### Minimum direct gap, ionisation energy and electron affinity calculated for films that contain silver

The table summarizes the minimum direct gap, ionisation energy and electron affinity computed for 13 films that contain silver, using the HSE06@PBE method as implemented in GPAW 26.7.0. The geometries used here were obtained from an earlier relaxation with r2SCAN.

```
crystal        crystal structure    film  minimum direct gap (eV)  ionisation energy (eV)  electron affinity (eV)
AgReO4(001)               I4_1/a   5.7 Å                    3.886                     8.4                    4.67
Ag2CO3(001)               P2_1/m  14.8 Å                    2.192                     7.4                    5.26
AlAgO2(010)               Pna2_1  10.3 Å                    2.493                     7.1                    4.89
AgGaS2(110)                I-42d   8.2 Å                    2.945                     6.8                    3.94
LuAgSe2(001)          P2_12_12_1  13.4 Å                    2.295                     6.4                    4.15
KAgBr2(10-10)              P-3m1  14.7 Å                    3.438                     6.4                    3.07
AgBr(001)              rock salt  14.2 Å                    3.484                     6.4                    4.28
GaAgO2(11-20)               R-3m   9.0 Å                    1.938                     6.2                    4.30
AgInTe2(110)               I-42d   6.8 Å                    1.865                     5.7                    4.10
Ag4TeSe(010)                  Pc   4.3 Å                    2.155                     5.7                    3.64
Ag4WO4(001)               I4/mmm   7.3 Å                    0.744                     5.4                    4.72
SrAgSF(100)               P4/nmm   4.0 Å                    2.275                     5.4                    3.11
TlAgTe(010)                 Pnma   9.7 Å                    1.566                     4.9                    3.42
```

The highest ionisation energy is found for AgReO4(001) (8.4 eV), the lowest for TlAgTe(010) (4.9 eV). As a general tendency, crystals whose minimum direct gap is larger also have a higher ionisation energy. This tendency is not followed by KAgBr2(10-10) and Ag2CO3(001). Although the minimum direct gap of KAgBr2(10-10) is larger (3.438 eV against 2.192 eV), its ionisation energy of 6.4 eV is lower than the 7.4 eV of Ag2CO3(001). The 3 crystals that contain tellurium show a mean ionisation energy of 5.4 eV, compared with 6.6 eV for the remaining ones.